For 9 sulfur vacancies in crystals that contain sulfur, we calculated the defect formation energy and maximum gap near the Fermi level with rVV10, running the unnamed code. Here is what came out.

| crystal | crystal structure | defect | defect formation energy (eV) | max. gap near the Fermi level (eV) |
|---|---|---|---|---|
| GeS2 | Ibam | S vacancy, −2.4% biaxial strain in the (001) plane, cell of 35 atoms | 1.2 | 0.98 |
| ZrHf3S8 | P-3m1 | S vacancy (site 3 of 4), cell of 35 atoms | 4.1 | 0.85 |
| ZrSnS4 | P2/m | S vacancy (next to 2 Sn and 1 Zr), cell of 23 atoms | 1.1 | 0.51 |
| Mo2SeS3 | Pm | S vacancy (site 1 of 3), cell of 35 atoms | 3.1 | 0.45 |
| MoTeS | Cm | S vacancy (site 3 of 3), cell of 26 atoms | 3.4 | 0.41 |
| WMo3S8 | Imm2 | S vacancy (site 3 of 4), cell of 23 atoms | 3.1 | 0.27 |
| WMoS4 | P-3m1 | S vacancy (site 3 of 4), cell of 35 atoms | 3.0 | 0.23 |
| W2Mo2Se3S5 | P3m1 | S vacancy (site 4 of 5), cell of 35 atoms | 3.3 | 0.23 |
| MnSbS3 | R-3 | S vacancy, cell of 29 atoms | 1.0 | 0.22 |

At the top end of the defect formation energy column is the S vacancy in ZrHf3S8 (4.1 eV), and at the bottom end is the S vacancy in MnSbS3 (1.0 eV). We see no clear relation between the maximum gap near the Fermi level and the defect formation energy in this table. The 5 crystals that contain molybdenum have a mean defect formation energy of 3.2 eV, compared with 1.8 eV for the rest. For these defects, which are neutral, the energies assume atoms are exchanged with the pure elements.